Results for crystals of space group P-6m2: mean nearest-neighbour distance, density, density of states near the Fermi level and Fermi velocity

For 9 crystals of space group P-6m2, the mean nearest-neighbour distance, density, density of states near the Fermi level and Fermi velocity were calculated with r2SCAN, using the unnamed code. The results are collected in the following table.

\begin{tabular}{lrrrr}
\hline
crystal & mean nearest-neighbour distance (Å) & density (g/cm³) & DOS within 0.2 eV of the Fermi level (states/eV per atom) & mean Fermi velocity (×10⁵ m/s) \\
\hline
Cu3Pt & 2.55 & 12.58 & 0.336 & 8.8 \\
TaInS2 & 2.56 & 7.15 & 0.341 & 5.1 \\
CdSiN2 & 2.12 & 5.50 & 0.390 & 4.0 \\
SrPtSb & 2.90 & 8.30 & 0.467 & 6.5 \\
BaPdAs & 2.83 & 6.73 & 0.568 & 4.9 \\
Cu2TeSe & 2.63 & 7.40 & 0.575 & 6.3 \\
HfAlC2 & 2.15 & 7.16 & 0.610 & 4.1 \\
TiPbN2 & 2.21 & 7.76 & 0.680 & 3.0 \\
Ni2AsBr & 2.47 & 6.89 & 0.802 & 2.9 \\
\hline
\end{tabular}

Where the density of states near the Fermi level was higher, the Fermi velocity was mostly lower. One exception was Cu2TeSe: its density of states near the Fermi level was higher than that of CdSiN2 (0.575 states/eV per atom against 0.390 states/eV per atom), yet its Fermi velocity, 6.3 ×10⁵ m/s, was higher than the 4.0 ×10⁵ m/s of CdSiN2. SrPtSb and TaInS2 also ran against the tendency. SrPtSb had the higher density of states near the Fermi level, 0.467 states/eV per atom against 0.341 states/eV per atom, but its Fermi velocity was higher, 6.5 ×10⁵ m/s compared with 5.1 ×10⁵ m/s. The density of states near the Fermi level ranged from 0.336 states/eV per atom for Cu3Pt to 0.802 states/eV per atom for Ni2AsBr. For Cu3Pt and TaInS2, the density of states near the Fermi level was almost the same (0.336 states/eV per atom and 0.341 states/eV per atom), while the Fermi velocity was not (8.8 ×10⁵ m/s and 5.1 ×10⁵ m/s).